We calculated the densities of states near the Fermi level of 10 crystals of three elements. The method was optB86b-vdW, and the program was VASP. The crystal structures were relaxed beforehand with rVV10. The column for mean atomic mass needs no calculation. The formula of each crystal determines it.

```
crystal,DOS within 0.2 eV of the Fermi level (states/eV per atom),mean atomic mass (u)
Ga2Ge2Te5 (P-3m1),0.434,102.52
WMoSe6 (Amm2),0.518,94.20
SiSI2 (C2/m),0.443,78.49
CdSnS2 (P4/mmm),0.180,73.81
CuGeSe2 (P4mm),0.347,73.53
TaWO4 (P-6m2),0.502,71.46
GeSb2S4 (R-3m),0.428,63.48
NbVS4 (P-6m2),0.660,45.35
B2TeC (R3m),0.218,40.31
Si2GeC (Cm),0.389,35.20
```

Of all crystals listed, NbVS4 has the highest density of states near the Fermi level (0.660 states/eV per atom). CdSnS2 has the lowest density of states near the Fermi level (0.180 states/eV per atom). The data give no sign of a systematic connection between density of states near the Fermi level and mean atomic mass. Compare Ga2Ge2Te5 and GeSb2S4. Their densities of states near the Fermi level are 0.434 states/eV per atom and 0.428 states/eV per atom, nearly equal. Their mean atomic masses are 102.52 u and 63.48 u, clearly different.